Calculated band gap, maximum zone-centre phonon frequency without LO shift and minimum optical phonon frequency for crystals that contain sulfur

Calculations with LDA in VASP 6.6.1 were carried out for 8 crystals that contain sulfur. The table lists the resulting band gap, maximum zone-centre phonon frequency without LO shift and minimum optical phonon frequency.

| crystal | band gap (eV) | max. phonon at Γ, no LO shift (cm⁻¹) | min. optical phonon at Γ (cm⁻¹) |
|---|---|---|---|
| Mg2TeS (P3m1) | 1.421 | 352.9 | 60.30 |
| Al2SeS (R3m) | 1.127 | 474.0 | 73.45 |
| Ag3AuS2 (R32) | 0.918 | 348.7 | 40.93 |
| FeS2 (Pnnm) | 0.859 | 493.9 | 212.90 |
| PtS2 (CdI2 type) | 0.000 | 336.5 | 298.54 |
| Zn2SeS (R-3m) | 0.000 | 243.7 | -48.71 |
| GaCuS2 (P4/mmm) | 0.000 | 328.8 | 68.23 |
| Pb2SeS (P4/mmm) | 0.000 | 100.7 | 24.98 |

In most cases, the crystals with the higher maximum zone-centre phonon frequency without LO shift also showed the larger band gap. Against the tendency, FeS2 shows a higher maximum zone-centre phonon frequency without LO shift than Mg2TeS (493.9 cm⁻¹ vs. 352.9 cm⁻¹), while its band gap is smaller (0.859 eV vs. 1.421 eV). Band gaps from LDA tended to fall short of measured gaps. The phonon frequencies were tabulated with imaginary values listed as negative numbers. Where a negative frequency appeared, the structure was judged not to be stable in this form.